Entries: 6 crystals of space group Cm. Columns: band gaps, as calculated with r2SCAN+D3(BJ) in GPAW. Only the mean atomic mass is not computed here. It is derived from the formula.

| crystal | band gap (eV) | mean atomic mass (u) |
|---|---|---|
| NbMoSe2S2 | 0.0 | 68.49 |
| TaWMoS6 | 0.0 | 72.57 |
| ZrSn3Te8 | 0.0 | 122.35 |
| W4SeS7 | 1.1 | 86.56 |
| ZrSn3S8 | 0.6 | 58.65 |
| Hf3Te2Se3S | 0.2 | 117.74 |

No clear link between the mean atomic mass and the band gap is visible here.